Table of net spin moment per atom and mean nearest-neighbour distance for crystals with the antifluorite structure

This data set lists the net spin moment per atom and mean nearest-neighbour distance of 6 crystals with the antifluorite structure. All values were calculated with PBEsol in VASP.

```
crystal	net moment per atom (μB)	mean nearest-neighbour distance (Å)
Ta2Co	0.264	2.54
Fe2Ni	2.123	2.34
Cu2Ru	0.582	2.45
Co2Si	0.175	2.26
Fe2P	0.664	2.23
Ag2Ru	0.619	2.64
```

Sorting by net spin moment per atom does not bring the values of mean nearest-neighbour distance into any recognisable order.